The electron affinity, ionisation energy and minimum direct gap of films that contain sulfur

This section records the electron affinity, ionisation energy and minimum direct gap calculated for 9 films that contain sulfur. All values came from HSE06@PBE calculations carried out in GPAW. These calculations were based on structures that had earlier been relaxed with r2SCAN.

| crystal | crystal structure | film | electron affinity (eV) | ionisation energy (eV) | minimum direct gap (eV) |
|---|---|---|---|---|---|
| TlBS3(010) | P2_1/c | 5.9 Å | 2.2 | 5.34 | 3.387 |
| Zn3SeS2(11-20) | P3m1 | 7.7 Å | 3.3 | 6.69 | 3.353 |
| MgPbS2(010) | Pmmn | 11.4 Å | 2.8 | 4.99 | 2.541 |
| Pb2SeS(100) | P4/nmm | 4.3 Å | 3.0 | 5.23 | 2.367 |
| Cd6TeS5(100) | C2 | 6.3 Å | 3.8 | 6.14 | 2.291 |
| CdHgS2(100) | Pmn2_1 | 8.5 Å | 4.3 | 6.54 | 2.212 |
| Mg2Zn4Te3S3(010) | Cm | 18.5 Å | 3.6 | 5.76 | 2.167 |
| ZnPbSeS(10-10) | P6_3mc | 10.2 Å | 3.9 | 5.73 | 2.027 |
| InTlS2(100) | I4/mcm | 15.5 Å | 4.7 | 6.33 | 1.611 |

No crystal in the table exceeded InTlS2(100) in electron affinity (4.7 eV), and none fell below TlBS3(010) (2.2 eV). The minimum direct gap and the electron affinity generally moved in opposite directions: a larger minimum direct gap mostly went with a smaller electron affinity. This tendency did not hold for Zn3SeS2(11-20) and MgPbS2(010). Although Zn3SeS2(11-20) had the larger minimum direct gap (3.353 eV against 2.541 eV), its electron affinity of 3.3 eV was larger than the 2.8 eV of MgPbS2(010). The crystals TlBS3(010) and Zn3SeS2(11-20) had nearly the same minimum direct gap (3.387 eV and 3.353 eV) but clearly different values of electron affinity (2.2 eV and 3.3 eV).